### Computed density, mean nearest-neighbour distance and bulk modulus for crystals that contain lithium

The table below collects the density, mean nearest-neighbour distance and bulk modulus for 10 crystals that contain lithium, computed with PET-OMAD-S in UPET. As for the mean atomic mass, that's read straight off the formula rather than computed.

```
crystal              density (g/cm³)  mean nearest-neighbour distance (Å)  bulk modulus (GPa)  mean atomic mass (u)
Li7Mg (P-6m2)                  0.750                                3.046               14.89                  9.11
Na3LiH4 (Pm-3m)                1.329                                2.320               23.60                  9.99
LiMg3 (Fm-3m)                  1.560                                3.022               30.74                 19.96
Li2CuS2 (I-4)                  2.914                                2.319               48.41                 28.31
NaLiAl2Se4 (P4/mmm)            4.381                                2.605               61.08                 49.97
Sr2LiCBr (P4/mmm)              3.801                                2.584               30.89                 54.82
Li2AgSn (Heusler)              6.084                                2.773               45.75                 60.12
Li2Al2Te3Se (C2)               3.972                                2.523               30.88                 66.20
Li2ZnIr (F-43m)                8.730                                2.560               96.74                 67.87
LiZn2Au (Heusler)              9.732                                2.647               90.02                 83.67
```

Of all the crystals here, Li2ZnIr gives the highest bulk modulus, 96.74 GPa, and Li7Mg the lowest bulk modulus, 14.89 GPa. On the whole, density and bulk modulus go up together, in the sense that crystals whose density is higher mostly have a higher bulk modulus. Not every pair fits. With 3.972 g/cm³, Li2Al2Te3Se has a higher density than Li2CuS2 (2.914 g/cm³), and still its bulk modulus of 30.88 GPa is lower than that of Li2CuS2, 48.41 GPa.